### Band gap and maximum atomic spin moment of crystals that contain fluorine: calculated values

The table below gives the band gap and maximum atomic spin moment of 19 crystals that contain fluorine, calculated with HSE06 in VASP. Before these calculations, the structures were relaxed with PBEsol.

```json
[
  {"crystal": "GdCN2F (Cmcm)", "band gap (eV)": 3.858, "max. spin moment of an atom (μB)": 6.851},
  {"crystal": "CsKMnF4 (I4mm)", "band gap (eV)": 4.315, "max. spin moment of an atom (μB)": 4.633},
  {"crystal": "RbKMnF4 (I4mm)", "band gap (eV)": 4.067, "max. spin moment of an atom (μB)": 4.633},
  {"crystal": "CrF2 (P2_1/c)", "band gap (eV)": 3.716, "max. spin moment of an atom (μB)": 3.775},
  {"crystal": "Mg2FeNiF8 (Immm)", "band gap (eV)": 3.265, "max. spin moment of an atom (μB)": 3.735},
  {"crystal": "CoF3 (ReO3 type)", "band gap (eV)": 0.000, "max. spin moment of an atom (μB)": 3.309},
  {"crystal": "MnCoF6 (R-3)", "band gap (eV)": 1.952, "max. spin moment of an atom (μB)": 3.026},
  {"crystal": "CaLiCrF6 (P-31c)", "band gap (eV)": 6.027, "max. spin moment of an atom (μB)": 2.876},
  {"crystal": "Cs2KCrF6 (Fm-3m)", "band gap (eV)": 5.962, "max. spin moment of an atom (μB)": 2.858},
  {"crystal": "NdCN2F (Cmcm)", "band gap (eV)": 3.358, "max. spin moment of an atom (μB)": 2.820},
  {"crystal": "CoF2 (rutile)", "band gap (eV)": 4.968, "max. spin moment of an atom (μB)": 2.768},
  {"crystal": "KCoF3 (cubic perovskite)", "band gap (eV)": 0.000, "max. spin moment of an atom (μB)": 2.767},
  {"crystal": "CrNF (Cmmm)", "band gap (eV)": 0.000, "max. spin moment of an atom (μB)": 2.736},
  {"crystal": "VF2 (rutile)", "band gap (eV)": 3.110, "max. spin moment of an atom (μB)": 2.726},
  {"crystal": "KVF3 (cubic perovskite)", "band gap (eV)": 3.058, "max. spin moment of an atom (μB)": 2.708},
  {"crystal": "AlNiF5 (Immm)", "band gap (eV)": 5.962, "max. spin moment of an atom (μB)": 1.822},
  {"crystal": "KNiF3 (I4/mcm)", "band gap (eV)": 5.183, "max. spin moment of an atom (μB)": 1.821},
  {"crystal": "KVAgF6 (F-43m)", "band gap (eV)": 0.794, "max. spin moment of an atom (μB)": 1.016},
  {"crystal": "TiInF4 (P-43m)", "band gap (eV)": 0.460, "max. spin moment of an atom (μB)": 0.906}
]
```

The maximum atomic spin moment does not follow the band gap in any clear way here. The maximum atomic spin moment is largest for GdCN2F and smallest for TiInF4, at 6.851 μB and 0.906 μB. Of the crystals in the table, 3 contain nitrogen. Their mean maximum atomic spin moment is 4.136 μB, while that of the others is 2.836 μB.